A look at maximum gap near the Fermi level, defect formation energy and maximum atomic spin moment across cadmium vacancies

We calculated maximum gap near the Fermi level, defect formation energy and maximum atomic spin moment for 9 cadmium vacancies with PBEsol, using the unnamed plane-wave code, and put the results in the table below.

| crystal | crystal structure | defect | max. gap near the Fermi level (eV) | defect formation energy (eV) | max. spin moment of an atom (μB) |
|---|---|---|---|---|---|
| Li4Cd2SiGeO8 | Pm | Cd vacancy (site 1 of 2), cell of 31 atoms | 2.630 | 5.346 | 0.3 |
| CaCdSi2O6 | C2/c | Cd vacancy, cell of 39 atoms | 3.787 | 5.581 | 0.2 |
| ScInCdO4 | R3m | Cd vacancy, cell of 48 atoms | 1.387 | 5.481 | 0.3 |
| Al2Cd3SnO8 | Cm | Cd vacancy (site 2 of 3), cell of 27 atoms | 0.945 | 5.228 | 0.3 |
| ZnCdSn2O6 | R3 | Cd vacancy, cell of 39 atoms | 1.396 | 5.711 | 0.2 |
| CdPtF6 | R-3 | Cd vacancy, cell of 31 atoms | 1.770 | 5.650 | 0.2 |
| CdSiSnO5 | C2/c | Cd vacancy, cell of 47 atoms | 2.484 | 5.565 | 0.5 |
| CdHClO | P6_3mc | Cd vacancy, cell of 31 atoms | 2.624 | 5.751 | 0.2 |
| Mg2ZnCdO4 | P3m1 | Cd vacancy, cell of 31 atoms | 1.203 | 4.870 | 0.4 |

Maximum atomic spin moment and defect formation energy mostly pull in opposite directions in this table. The Cd vacancy in CdSiSnO5 and the Cd vacancy in Al2Cd3SnO8 don't follow the trend. The maximum atomic spin moment of the Cd vacancy in CdSiSnO5 is 0.5 μB, that of the Cd vacancy in Al2Cd3SnO8 0.3 μB, yet the Cd vacancy in CdSiSnO5 has the higher defect formation energy: 5.565 eV against 5.228 eV. Of all the crystals listed, the Cd vacancy in CdHClO comes out with the highest defect formation energy, 5.751 eV, while the Cd vacancy in Mg2ZnCdO4 has the lowest, 4.870 eV.

These are neutral defects, and any atom added or removed is exchanged with its pure element.